The table lists 8 sheets that contain antimony. For each, it gives the interlayer binding energy, mean nearest-neighbour distance and layer spacing. All values were calculated with MACE-MPA-0+D3(BJ) in MACE 0.3.16.

| crystal | form | binding energy of the two layers (J/m²) | mean nearest-neighbour distance (Å) | layer spacing (Å) |
|---|---|---|---|---|
| BiSbTeSe2 | turned 180°, Se over Se | 0.2033 | 2.904 | 10.634 |
| BiSbTe2Se | parallel, Te over Te | 0.2615 | 3.007 | 10.941 |
| Sb2Te3 | turned 180°, Te over Te | 0.2766 | 3.021 | 11.147 |
| BiSbTe2S | parallel, Te over Sb | 0.3883 | 2.970 | 10.065 |
| InSbTe2Se | turned 180°, Te over In | 0.4525 | 2.924 | 9.641 |
| ScSbTeSe2 | parallel, Te over Sb | 0.4532 | 2.805 | 9.747 |
| BiSbTe3 | turned 180°, Te over Bi | 0.4794 | 3.056 | 10.265 |
| Sb2Te2Se | parallel, Te over Te | 0.4981 | 2.951 | 9.643 |

The top value of the interlayer binding energy belongs to Sb2Te2Se: 0.4981 J/m². The bottom value belongs to BiSbTeSe2: 0.2033 J/m². A higher interlayer binding energy mostly goes with a smaller layer spacing. The link is not strict. Not every pair fits. Sb2Te3 has the higher interlayer binding energy, 0.2766 J/m² compared with 0.2033 J/m² for BiSbTeSe2. Its layer spacing, 11.147 Å, is larger than the 10.634 Å of BiSbTeSe2.